Crystals of two elements: calculated density, formation energy and mean nearest-neighbour distance

Calculations with PBE, carried out in the unnamed plane-wave code, provide the density, formation energy and mean nearest-neighbour distance of the 11 crystals of two elements listed below. The mean atomic mass listed in the table is obtained from the formula and not from the calculations.

| crystal | mean atomic mass (u) | density (g/cm³) | formation energy (eV/atom) | mean nearest-neighbour distance (Å) |
|---|---|---|---|---|
| Al9Co2 (P2_1/c) | 32.8 | 3.609 | -0.3301 | 2.44 |
| Fe3C2 (Pnma) | 38.3 | 7.589 | 0.1173 | 1.96 |
| Ni3S2 (R32) | 48.0 | 5.913 | -0.3766 | 2.25 |
| MoC (P6_3mc) | 54.0 | 7.465 | 0.1965 | 2.05 |
| Ga4Ni3 (C2/m) | 65.0 | 7.291 | -0.2844 | 2.44 |
| TaO2 (Pbca) | 71.0 | 10.799 | -2.4867 | 2.06 |
| Ga4Ag (Ccce) | 77.4 | 6.597 | 0.0248 | 2.68 |
| LaMg (CsCl type) | 81.6 | 4.342 | -0.1197 | 3.44 |
| La7Rh3 (P6_3mc) | 128.1 | 7.180 | -0.5322 | 2.91 |
| Rb2Bi3 (Fmmm) | 159.6 | 5.936 | -0.2872 | 3.39 |
| PbBi (C2/m) | 208.1 | 9.873 | 0.0933 | 3.19 |

Comparing density with formation energy across the table does not reveal a consistent trend. The highest formation energy in the table belongs to MoC (0.1965 eV/atom). The lowest belongs to TaO2 (-2.4867 eV/atom).